For 10 crystals of space group I-4m2, we calculated elastic constant C12, elastic constant C11, maximum zone-centre phonon frequency without LO shift and elastic constant C13 with PET-OMat-S, using UPET 0.3.1. The results are given in the following table.

| crystal | C12 (GPa) | C11 (GPa) | max. phonon at Γ, no LO shift (cm⁻¹) | C13 (GPa) |
|---|---|---|---|---|
| Ga7SbAs6 | 19.9 | 110 | 260.54 | 39.75 |
| Hg5TeS4 | 24.4 | 71 | 239.07 | 40.03 |
| Si4Ge5Sn | 22.0 | 130 | 387.54 | 43.18 |
| Si5Sn | 29.4 | 146 | 470.34 | 51.72 |
| Mg2BiSbN4 | 127.1 | 245 | 436.45 | 89.84 |
| TaAl2Ni | 153.7 | 202 | 366.89 | 100.10 |
| Si4PbC5 | 22.9 | 404 | 848.18 | 105.81 |
| ZrSi2C3 | 43.1 | 356 | 784.36 | 121.54 |
| ZrCoNiSi2 | 106.1 | 245 | 482.73 | 137.58 |
| HfCoWSi2 | 196.8 | 169 | 517.41 | 155.52 |

The maximum zone-centre phonon frequency without LO shift and the elastic constant C11 tend to rise together: a higher maximum zone-centre phonon frequency without LO shift usually comes with a higher elastic constant C11. Against this trend, HfCoWSi2 has a higher maximum zone-centre phonon frequency without LO shift than Mg2BiSbN4 (517.41 cm⁻¹ versus 436.45 cm⁻¹), and still the elastic constant C11 of HfCoWSi2 is lower: 169 GPa against 245 GPa. At the upper end of the elastic constant C11 column stands Si4PbC5 with 404 GPa. At the lower end stands Hg5TeS4 with 71 GPa.